Here are the elastic constant C13, volume per atom and formation energy for 13 crystals of space group P3m1 that contain carbon. All values were calculated with PET-OMat-S, using UPET 0.3.1.

| crystal | C13 (GPa) | volume per atom (Å³) | formation energy (eV/atom) |
|---|---|---|---|
| Ta3Nb5C8 | 157.95 | 11.70 | -0.17 |
| HfSi5SnC5 | 28.17 | 13.17 | 0.13 |
| Ge4SnC3 | 43.59 | 16.11 | 0.65 |
| Si2Sn3C3 | 15.84 | 17.67 | 0.61 |
| CrMoCN | 226.54 | 9.38 | -0.24 |
| HfTiTa2Nb2C6 | 172.05 | 11.33 | -0.73 |
| Si5Ge2SnC4 | 83.00 | 14.56 | 0.32 |
| Ta2NbCN2 | 170.19 | 11.19 | -0.92 |
| Si3SnC4 | 58.29 | 11.90 | 0.12 |
| Ge2Pb3C | 27.33 | 28.66 | 0.77 |
| HfTa2SiC2 | 154.93 | 13.63 | -0.61 |
| Sn2PbC3 | 39.81 | 17.24 | 0.98 |
| TaWC | 196.04 | 13.28 | -0.36 |

Of all the crystals here, CrMoCN has the highest elastic constant C13 (226.54 GPa), while Si2Sn3C3 has the lowest (15.84 GPa). There is a general tendency for the elastic constant C13 to fall as the volume per atom rises, though not in every case. This does not hold for Si5Ge2SnC4 and HfSi5SnC5. Although Si5Ge2SnC4 has a larger volume per atom, 14.56 Å³ against 13.17 Å³, its elastic constant C13 of 83.00 GPa is higher than the 28.17 GPa of HfSi5SnC5. The 6 crystals that contain tin have a mean elastic constant C13 of 44.78 GPa, the others one of 157.86 GPa. HfSi5SnC5 and TaWC are a useful pair here: almost the same volume per atom (13.17 Å³ versus 13.28 Å³), but a clearly different elastic constant C13 (28.17 GPa versus 196.04 GPa).